## Calculated density, volume per atom and formation energy for crystals of three elements

VASP calculations at the PBE level provide the density, volume per atom and formation energy listed here for 7 crystals of three elements. The column for mean atomic mass is derived from the formula alone.

```
crystal   structure  mean atomic mass (u)  density (g/cm³)  volume per atom (Å³)  formation energy (eV/atom)
CsW2C6        Fd-3m                    64             4.99                  21.2                        1.60
FeCo2Se4       C2/m                    70             6.98                  16.6                       -0.27
Ti2PI         P-6m2                    63             5.57                  18.9                       -0.65
AlCo2Sb      Pmn2_1                    67             7.78                  14.2                       -0.15
LuInO3       I4/mcm                    68             8.42                  13.3                       -2.18
Ti3SeS2       P-6m2                    48             5.07                  15.6                       -1.35
Hf3Nb3C5         Cm                    79            10.19                  12.9                       -0.85
```

The table shows a tendency for a larger volume per atom to go along with a lower density. Compared with Ti3SeS2, FeCo2Se4 has the larger volume per atom (16.6 Å³ against 15.6 Å³), yet its density, at 6.98 g/cm³ against 5.07 g/cm³, is higher.

Although FeCo2Se4 has the larger volume per atom, it is the denser of the two because its atoms are heavier on average, 70 u against 48 u for Ti3SeS2. Since density is the mean atomic mass divided by the volume per atom, this accounts for the difference. Of all entries, Hf3Nb3C5 has the highest density, at 10.19 g/cm³, and CsW2C6 the lowest, at 4.99 g/cm³.